PBE+D3(BJ) calculations in GPAW give the volume per atom, formation energy and density shown below for 13 crystals of space group P-3m1. Only the mean atomic mass is not a calculated quantity, as it is set by the formula. Such calculations do not establish that each crystal can be made, and some of them exist only on paper.

```
crystal     volume per atom (Å³)  formation energy (eV/atom)  density (g/cm³)  mean atomic mass (u)
NbSn2S6                   21.005                       -0.71              4.6                    58
CdAg2GeO4                 12.945                       -0.63              7.5                    58
ZrHf2NbS8                 20.781                       -1.54              5.3                    66
Sn5Se2S8                  23.016                       -0.51              4.8                    67
GeSn3Se8                  24.669                       -0.31              5.9                    88
ZrHf2NbSe8                23.273                       -1.19              7.0                    98
Hf3SnSe8                  24.798                       -1.05              7.2                   107
Ta3Br8                    25.290                       -1.05              7.1                   107
VSnTe4                    27.448                       -0.15              6.9                   113
TiSn2Te6                  28.577                       -0.28              6.8                   117
ZrHf2NbTe8                27.273                       -0.72              7.9                   130
Hg2Sb2Te5                 29.415                       -0.11              8.0                   143
BiTe                      33.496                       -0.19              8.3                   168
```

Values of volume per atom run from 12.945 Å³ (CdAg2GeO4) up to 33.496 Å³ (BiTe). Where the volume per atom is larger, the mean atomic mass is usually higher too. One case against the tendency is NbSn2S6 versus ZrHf2NbS8: volume per atom 21.005 Å³ against 20.781 Å³, but mean atomic mass 58 u against 66 u, so the mean atomic mass of NbSn2S6 is lower.